Films with (010) faces: density of states near the Fermi level and work function

This data set holds 18 films with (010) faces with their density of states near the Fermi level and work function, all calculated with PW91 using GPAW 26.7.0. The structures used here had first been relaxed with PBE.

| crystal | crystal structure | film | DOS within 0.2 eV of the Fermi level (states/eV per atom) | work function (eV) |
|---|---|---|---|---|
| BaPb(010) | Cmcm | 12.9 Å | 0.38 | 2.064 |
| Ba2InBi(010) | Amm2 | 5.3 Å | 1.54 | 2.440 |
| ZrTiSi2(010) | Pmn2_1 | 20.3 Å | 0.49 | 2.726 |
| TiSi(010) | – | 13 Å, Ti at the surface | 0.67 | 3.580 |
| Ti2SiGe(010) | C2/m | 7.3 Å | 0.80 | 4.024 |
| GaAlSb2(010) | Cm | 11.2 Å | 0.30 | 4.340 |
| W3Si5Ge(010) | Fmm2 | 20.7 Å | 0.38 | 4.379 |
| Si3Ge4SnPbC(010) | Cm | 5.8 Å | 0.42 | 4.461 |
| HfTiSi4(010) | Amm2 | 3.6 Å | 0.90 | 4.506 |
| NbV(010) | Cmmm | 18.6 Å | 1.50 | 4.524 |
| TiSi2(010) | Fddd | 8.3 Å | 0.53 | 4.532 |
| Ta3CN2(010) | Amm2 | 9.2 Å | 0.49 | 4.546 |
| CoCuSi2(010) | Pmn2_1 | 10.4 Å | 0.43 | 4.590 |
| ZrHfCo4Si4(010) | C2/m | 3.7 Å | 0.86 | 4.606 |
| TaNbAsP(010) | Imm2 | 8.5 Å | 0.73 | 4.650 |
| Ta2AsP(010) | Imm2 | 6.8 Å | 0.51 | 4.779 |
| PtSi(010) | Pnma | 7.3 Å | 0.38 | 4.945 |
| TiIrO4(010) | Cmmm | 9.8 Å | 0.51 | 6.057 |

TiIrO4(010) came out with the largest work function (6.057 eV), while BaPb(010) had the smallest (2.064 eV). No clear connection between the work function and the density of states near the Fermi level appeared in these data. Although NbV(010) and ZrHfCo4Si4(010) were close in work function, at 4.524 eV and 4.606 eV, their densities of states near the Fermi level of 1.50 states/eV per atom and 0.86 states/eV per atom were clearly apart.